# Calculated lattice parameter a and density of crystals of space group P3m1 that contain carbon

I used Quantum ESPRESSO with rev-vdW-DF2 to calculate the lattice parameter a and density of 15 crystals of space group P3m1 that contain carbon, and the table lists the results.

```
crystal,a (Å),density (g/cm³)
GePb4C3,3.88,8.89
Ge2Sn3Pb3C4,3.69,7.46
SnPbCO,3.66,7.64
PtSnPbC,3.66,10.46
Ge2SnPb2C,3.65,7.54
Ta2Si4Ge3C3,3.32,6.49
GePbCO,3.32,7.98
Si3Ge2Sn2C3,3.28,5.08
Si4GePb2C5,3.20,6.28
TaSiSnC,3.14,8.51
Ti2Ge2SnC,3.14,5.44
Si2Ge3C3,3.08,4.46
Si3GeC2,3.04,3.61
SiGe7C8,2.99,5.08
Si2GeC3,2.78,3.91
```

Where one crystal has a higher density than another, its lattice parameter a is in most cases larger too. The tendency does not hold for TaSiSnC and Ge2Sn3Pb3C4. The density is 8.51 g/cm³ for TaSiSnC and 7.46 g/cm³ for Ge2Sn3Pb3C4, so it is higher for TaSiSnC, whereas the lattice parameter a of TaSiSnC (3.14 Å) is smaller than that of Ge2Sn3Pb3C4 (3.69 Å). The 12 crystals that contain germanium have a mean density of 6.02 g/cm³, and the others one of 8.87 g/cm³. Of the crystals in the table, PtSnPbC has the highest density (10.46 g/cm³) and Si3GeC2 the lowest (3.61 g/cm³).